Each row gives maximum gap near the Fermi level and defect formation energy for one of 13 point defects in crystals that contain tantalum. The numbers were calculated with PBE, using Quantum ESPRESSO 7.5.

| crystal | crystal structure | defect | max. gap near the Fermi level (eV) | defect formation energy (eV) |
|---|---|---|---|---|
| TaCu3Se4 | P-43m | Cu-on-Ta antisite, cell of 32 atoms | 1.14 | 4.0 |
| Ta3NbO10 | Amm2 | O vacancy (site 1 of 6), cell of 27 atoms | 1.63 | 6.1 |
| K2TaNbO6 | Fm-3m | K interstitial, cell of 31 atoms | 1.64 | 5.2 |
| TiTaGaO6 | P4_2nm | Ga-on-Ti antisite, cell of 36 atoms | 1.97 | 5.5 |
| TaAgO3 | R-3c | H interstitial, cell of 31 atoms | 2.10 | 0.9 |
| KTaO3 | cubic perovskite | K vacancy, cell of 34 atoms | 2.17 | 4.2 |
| LaTaO4 | P2_1/c | Cu interstitial, cell of 25 atoms | 2.35 | 3.6 |
| Ta2O5 | Cmmm | H interstitial, cell of 29 atoms | 2.39 | 0.6 |
| NaLiTaNbO6 | C2 | O vacancy (site 2 of 3), cell of 29 atoms | 2.66 | 5.7 |
| Ba2Ta2O7 | Imma | Ba vacancy (4-fold site), cell of 43 atoms | 3.04 | 7.9 |
| YTaO4 | P2/c | Y vacancy, cell of 23 atoms | 3.20 | 14.2 |
| NaLiTa2O6 | R3 | Li-on-Na antisite, cell of 40 atoms | 3.42 | -0.3 |
| LiTaO3 | R-3 | O interstitial, cell of 41 atoms | 3.92 | 1.3 |

The Y vacancy in YTaO4 has the highest defect formation energy here (14.2 eV). The Li-on-Na antisite in NaLiTa2O6 has the lowest (-0.3 eV). The table shows no clear link between maximum gap near the Fermi level and defect formation energy. All defects here carry no charge. The energies assume atoms are exchanged with the pure elements.